This table collects the calculated ionisation energy and band gap of 15 films with (010) faces. VASP serves for all calculations, which use PBE.

```
crystal          crystal structure                    film  ionisation energy (eV)  band gap (eV)
ZrHfO4(010)                      –  10 Å, O at the surface                   7.036            3.4
Li3Zn2SbO6(010)               C2/m                  13.7 Å                   5.616            2.3
YTaO4(010)                    C2/c                   5.5 Å                   7.056            4.0
GaIn4Sb5(010)                   Cm                   4.6 Å                   4.810            1.0
AlGaIn2As4(010)                 Cm                   8.4 Å                   5.039            1.1
Sb2Te2S(010)                  C2/m                   8.3 Å                   5.000            1.1
Ga3Sb2P(010)                  Imm2                  12.7 Å                   4.510            0.2
HfSnO4(010)                 P2_1/m                   5.2 Å                   6.136            1.6
Cd5Te4Se(010)                  R3m                   6.9 Å                   5.359            1.4
CdHg4TeSe4(010)               Imm2                   4.5 Å                   5.284            1.0
Al4AsP3(010)                    Cm                   3.9 Å                   5.928            2.2
In4As2PN(010)                   Cm                   6.2 Å                   5.024            0.6
Al2CO(010)                    Ima2                   7.8 Å                   4.187            0.6
Na2S(010)                     Pnma                   4.3 Å                   3.194            1.6
MgZn2CdO4(010)                  Cm                   8.4 Å                   5.806            1.3
```

YTaO4(010) has the largest band gap in the table (4.0 eV), and Ga3Sb2P(010) has the smallest band gap (0.2 eV). A larger band gap mostly goes with a higher ionisation energy in this set. Na2S(010) and CdHg4TeSe4(010) illustrate a departure: the band gap is 1.6 eV for Na2S(010) and 1.0 eV for CdHg4TeSe4(010), but the ionisation energy of Na2S(010) (3.194 eV) is lower than that of CdHg4TeSe4(010) (5.284 eV). For the 6 entries that contain oxygen, the average band gap comes to 2.2 eV, while the remaining entries average 1.1 eV.